This table collects HISS+SOC results for the band gap and ionisation energy of 6 films with (110) faces. I performed the calculations with the unnamed code. All structures were relaxed with HSE06 prior to the calculations reported here.

```
crystal       crystal structure    film  band gap (eV)  ionisation energy (eV)
Ba4P2O(110)                Cmce  13.0 Å            1.5                     2.7
GaAlSb2(110)              I-42d  13.0 Å            1.2                     5.1
GaAlAs2(110)              I-42d   6.0 Å            1.1                     5.9
CdSiP2(110)               I-42d  18.0 Å            2.1                     6.2
Mg2SbN3(110)             Cmc2_1  10.2 Å            3.0                     6.6
Bi2SeO6(110)               Ccce   5.3 Å            4.6                     7.7
```

Of all entries, Bi2SeO6(110) has the highest ionisation energy (7.7 eV) and Ba4P2O(110) the lowest (2.7 eV). Crystals with a larger band gap tend to have a higher ionisation energy as well. Compare Ba4P2O(110) and GaAlAs2(110). The band gap of Ba4P2O(110) is larger (1.5 eV against 1.1 eV), but its ionisation energy is lower (2.7 eV against 5.9 eV), contrary to the tendency.